Computed formation energy, density and volume per atom of selected crystals of three elements

This table gives formation energy, density and volume per atom for 11 crystals of three elements. None of these values are measured. They come from PBEsol calculations carried out in Quantum ESPRESSO 7.5.

```
crystal   structure  formation energy (eV/atom)  density (g/cm³)  volume per atom (Å³)
Ca3GeS         Imma                       −1.13              2.7                  27.5
Si8Ge3C5      I-4m2                        0.26              3.8                  13.7
Zn4Cd3O7       Imm2                       −1.25              6.2                  13.5
CuAgS          Pnma                       −0.12              6.7                  16.9
AlGaBi2       I-42d                        0.08              6.7                  31.9
VGeSn          Fdd2                       −0.02              7.9                  16.9
TaVGe4       Pmc2_1                       −0.21              9.2                  15.8
PtPb3P2          P1                        0.00              9.8                  24.9
MnPtTe2        Imm2                       −0.09              9.9                  21.1
HfTiN2         Pmmn                       −1.93             10.1                  10.4
TaVRe          Imma                       −0.27             15.1                  15.3
```

- In this table there is no clear relation between the volume per atom and the density.
- The density follows directly from two quantities, the mean atomic mass and the volume per atom. Dividing the first by the second, with u and Å³ as units, and multiplying by 1.6605 gives g/cm³.
- The density ranges from 2.7 g/cm³ for Ca3GeS to 15.1 g/cm³ for TaVRe.
- The 3 crystals that contain vanadium have a mean density of 10.7 g/cm³, compared with 7.0 g/cm³ for the others.